Crystals of space group R-3m and their calculated elastic constant C12, Young's modulus and elastic constant C44

The entries in the table are the elastic constant C12, Young's modulus and elastic constant C44 of 7 crystals of space group R-3m, computed with PBE+D3(BJ) in SIESTA. The mean atomic mass is simply obtained from the formula, whereas the other values come from the calculations.

```
crystal,C12 (GPa),Young's modulus (GPa),mean atomic mass (u),C44 (GPa)
ZnSiN2,123.26,374.57,30.4,87.79
ZnGeN2,114.03,268.43,41.5,55.95
CaPbF4,54.58,72.24,53.9,34.47
LiAgCl2,26.93,36.93,46.4,16.04
RbLaCl4,24.38,26.88,61.0,13.17
InCuO2,70.14,83.72,52.6,11.99
InAgO2,63.65,67.27,63.7,5.14
```

- Of the crystals listed, ZnSiN2 has the highest elastic constant C12, 123.26 GPa, and RbLaCl4 the lowest, 24.38 GPa.
- If the crystals are compared in pairs, the one with the higher elastic constant C12 mostly has the higher Young's modulus too.
- InAgO2 and CaPbF4 show that the rule can fail. The elastic constant C12 is higher for InAgO2 (63.65 GPa) than for CaPbF4 (54.58 GPa), whereas the Young's modulus is lower for InAgO2 (67.27 GPa) than for CaPbF4 (72.24 GPa).